With WC in GPAW 26.7.0, the density and mean nearest-neighbour distance were calculated for 8 crystals that contain nickel. The table collects the results. No calculation is needed for the mean atomic mass, which follows from the formula alone.

```
crystal     structure  density (g/cm³)  mean atomic mass (u)  mean nearest-neighbour distance (Å)
Ni3Pt      Cu3Au type            13.09                    93                                 2.55
LuNiBi   half-Heusler            11.69                   148                                 2.73
Ni3Pd      Cu3Au type            10.08                    71                                 2.54
TaNiSi   half-Heusler            10.00                    89                                 2.44
Ni3Sn           Fm-3m             9.76                    74                                 2.54
MnNi3      Cu3Au type             8.84                    58                                 2.48
NbNiSi   half-Heusler             6.72                    60                                 2.43
VNiSi    half-Heusler             5.69                    46                                 2.35
```

The highest density in the table belongs to Ni3Pt, at 13.09 g/cm³, and the lowest to VNiSi, at 5.69 g/cm³. Crystals with a higher density mostly have a larger mean nearest-neighbour distance as well, though the rule does not hold for every pair. For Ni3Pt and LuNiBi the tendency is reversed: density 13.09 g/cm³ against 11.69 g/cm³, mean nearest-neighbour distance 2.55 Å against 2.73 Å, so Ni3Pt has the higher density but the smaller mean nearest-neighbour distance. Along VNiSi 5.69 g/cm³, NbNiSi 6.72 g/cm³, TaNiSi 10.00 g/cm³, where one element moves down its group of the periodic table, the density goes up at every step. The 3 crystals that contain silicon have a mean density of 7.47 g/cm³. For the others, the mean is 10.69 g/cm³.